The band gap and formation energy of crystals of space group P2_1/c from calculation

Gathered in the table are 12 crystals of space group P2_1/c, together with their band gap and formation energy as calculated with VASP 6.6.1 using PBE. The mean atomic mass requires no calculation, since it is fixed by the formula of each crystal.

| crystal | band gap (eV) | formation energy (eV/atom) | mean atomic mass (u) |
|---|---|---|---|
| Ca2ScVO6 | 0.00 | -2.91 | 27.20 |
| YScAl2O6 | 3.31 | -3.10 | 28.38 |
| ZnSiN2 | 2.99 | -0.69 | 30.37 |
| Y2Si2O7 | 4.98 | -3.25 | 31.45 |
| Al9Co2 | 0.00 | -0.33 | 32.79 |
| RuP4 | 0.74 | -0.45 | 44.99 |
| Sr2Bi2O5 | 2.21 | -1.96 | 74.80 |
| CoAgAs4 | 0.00 | -0.02 | 77.75 |
| BaGa2As2 | 1.09 | -0.65 | 85.32 |
| CdCoSb4 | 0.00 | 0.02 | 109.73 |
| Ca2ZrHfTe6 | 0.23 | -1.08 | 111.55 |
| PdBi | 0.00 | -0.29 | 157.70 |

The data suggest that the band gap is generally smaller in crystals whose formation energy is higher. One departure from the trend concerns RuP4 and Ca2ScVO6. Although the formation energy of RuP4 is higher, at -0.45 eV/atom compared with -2.91 eV/atom, its band gap is larger, 0.74 eV against 0.00 eV. Y2Si2O7 has the lowest formation energy in the table, -3.25 eV/atom, whereas that of CdCoSb4, 0.02 eV/atom, is the highest.

It is well known that PBE tends to give band gaps smaller than those measured.